# Calculated mean nearest-neighbour distances for crystals of space group Amm2 that contain sulfur

We calculated mean nearest-neighbour distances for 9 crystals of space group Amm2 that contain sulfur. The method was PBE, and the program was GPAW 26.7.0. The mean atomic mass comes directly from the formula, not from the calculations.

```
crystal	mean nearest-neighbour distance (Å)	mean atomic mass (u)
Ga2In6Te7S	2.861	110
Ga4Tl4TeSe6S	2.654	108
Cd2Hg2SeS3	2.591	100
MgHg3S4	2.537	94
ZrHfS3O	2.328	64
MgCd3S4	2.515	61
HfTi3S7O	2.266	47
ZrGeS3O	2.224	46
MgZn3S4	2.368	44
```

For the mean nearest-neighbour distance, ZrGeS3O marks the low end of the table and Ga2In6Te7S the high end. As a tendency, a higher mean atomic mass goes with a larger mean nearest-neighbour distance. HfTi3S7O and MgZn3S4 go against the tendency. The mean atomic mass is higher for HfTi3S7O, at 47 u against 44 u. Its mean nearest-neighbour distance is still smaller, at 2.266 Å against 2.368 Å. The mean nearest-neighbour distance increases steadily along MgZn3S4 2.368 Å, MgCd3S4 2.515 Å, MgHg3S4 2.537 Å. Only one element changes, going down its group.